Using VASP at the r2SCAN+D3(BJ) level, we calculated the density, formation energy and volume per atom of 10 crystals that contain titanium. The results are tabulated below.

```
crystal     structure  density (g/cm³)  formation energy (eV/atom)  volume per atom (Å³)
TiWSe4           Pmma            7.141                     -0.8245                 21.22
TiWSe4          P-6m2            7.139                     -0.8736                 21.23
Ti2Re2Se7S       P3m1            6.944                     -0.6989                 20.98
HfTiTe2Se2       P3m1            6.747                     -1.1587                 26.23
HfTi3Se8        P-3m1            5.833                     -1.3592                 22.63
TiSn2Se6         C2/m            5.578                     -0.6776                 25.11
TiSe5            Cmcm            5.076                     -0.6438                 24.14
Ti2TeSe2S        P3m1            5.017                     -1.1164                 22.80
TiPbBr6          P312            4.594                     -1.4190                 33.18
TiBrCl3            P1            3.020                     -1.7794                 25.75
```

- Of the crystals listed, TiPbBr6 has the largest volume per atom (33.18 Å³) and Ti2Re2Se7S the smallest (20.98 Å³).
- The density and the volume per atom broadly move in opposite directions: crystals with a higher density mostly show a smaller volume per atom.
- Compare HfTiTe2Se2 with Ti2TeSe2S: the former has the higher density, at 6.747 g/cm³ against 5.017 g/cm³, but its volume per atom of 26.23 Å³ is larger than the 22.80 Å³ of Ti2TeSe2S.
- The larger volume per atom of HfTiTe2Se2 is outweighed by its heavier atoms: the mean atomic mass is 107 u for HfTiTe2Se2 and 69 u for Ti2TeSe2S. This is why HfTiTe2Se2 is denser than Ti2TeSe2S.